Density, density of states near the Fermi level, Fermi velocity and net spin moment per atom of crystals of three elements, calculated values

The following table gives the density, density of states near the Fermi level, Fermi velocity and net spin moment per atom for 7 crystals of three elements. These values come from PBE calculations carried out in VASP 6.6.1.

<table>
<tr><th>crystal</th><th>structure</th><th>density (g/cm³)</th><th>DOS within 0.2 eV of the Fermi level (states/eV per atom)</th><th>mean Fermi velocity (×10⁵ m/s)</th><th>net moment per atom (μB)</th></tr>
<tr><td>CoPd2Pt</td><td>Cm</td><td>13.390</td><td>1.1</td><td>2.908</td><td>0.73</td></tr>
<tr><td>FeNi2Pt</td><td>P-3m1</td><td>12.100</td><td>1.2</td><td>2.873</td><td>1.08</td></tr>
<tr><td>AlFeNi2</td><td>P4/mmm</td><td>7.053</td><td>0.8</td><td>3.144</td><td>0.84</td></tr>
<tr><td>MnZn2Cu</td><td>P4/mmm</td><td>7.804</td><td>0.5</td><td>5.252</td><td>0.69</td></tr>
<tr><td>FeCo2Ni</td><td>P4mm</td><td>8.683</td><td>0.8</td><td>3.330</td><td>1.63</td></tr>
<tr><td>Co2IrRu</td><td>P4/mmm</td><td>13.756</td><td>1.3</td><td>3.938</td><td>0.48</td></tr>
<tr><td>Fe2CoRu</td><td>P4/mmm</td><td>9.127</td><td>1.2</td><td>2.387</td><td>2.02</td></tr>
</table>

Where the net spin moment per atom is larger, the Fermi velocity is usually lower. FeCo2Ni departs from this trend. Its net spin moment per atom is larger than that of CoPd2Pt (1.63 μB against 0.73 μB), yet its Fermi velocity is higher (3.330 ×10⁵ m/s against 2.908 ×10⁵ m/s).